Computed mean nearest-neighbour distance and density for crystals that contain titanium

Using UPET, the mean nearest-neighbour distance and density were calculated at the PET-MAD-S 1.6 level for 13 crystals that contain titanium, and the values are summarised in the following table. It should be borne in mind that the mean atomic mass is determined by the formula and not by the calculations.

| crystal | mean nearest-neighbour distance (Å) | density (g/cm³) | mean atomic mass (u) |
|---|---|---|---|
| TiW5 (Cmmm) | 2.725 | 16.749 | 161 |
| TiW (Pmmn) | 2.651 | 11.701 | 116 |
| TiNb2Si2 (P4/mbm) | 2.518 | 6.171 | 58 |
| Y3Ti3Al2C2 (P4mm) | 2.364 | 4.300 | 49 |
| HfTiSiC (Pmc2_1) | 2.242 | 8.462 | 67 |
| Hf3Ti2NbC6 (C2/m) | 2.236 | 9.585 | 66 |
| Ti2WMoC4 (C2/m) | 2.160 | 8.609 | 53 |
| BaSrTiSnO6 (Pmmm) | 2.152 | 6.201 | 49 |
| Ti2NbMoN4 (Cmmm) | 2.145 | 7.099 | 43 |
| TiNbN2 (P4/nmm) | 2.117 | 6.881 | 42 |
| BaSrHfTiO6 (Pmm2) | 2.115 | 6.776 | 55 |
| Ti3C2 (P-3m1) | 2.103 | 4.570 | 34 |
| Ti3AlN4 (P-43m) | 1.928 | 4.037 | 28 |

- Values of the mean nearest-neighbour distance range from 1.928 Å for Ti3AlN4 to 2.725 Å for TiW5.
- Broadly speaking, the mean nearest-neighbour distance follows the mean atomic mass: where one is higher, the other is usually larger.
- The comparison of BaSrHfTiO6 with Y3Ti3Al2C2 runs counter to this trend. Although BaSrHfTiO6 has the higher mean atomic mass of the two (55 u against 49 u), its mean nearest-neighbour distance is smaller (2.115 Å against 2.364 Å).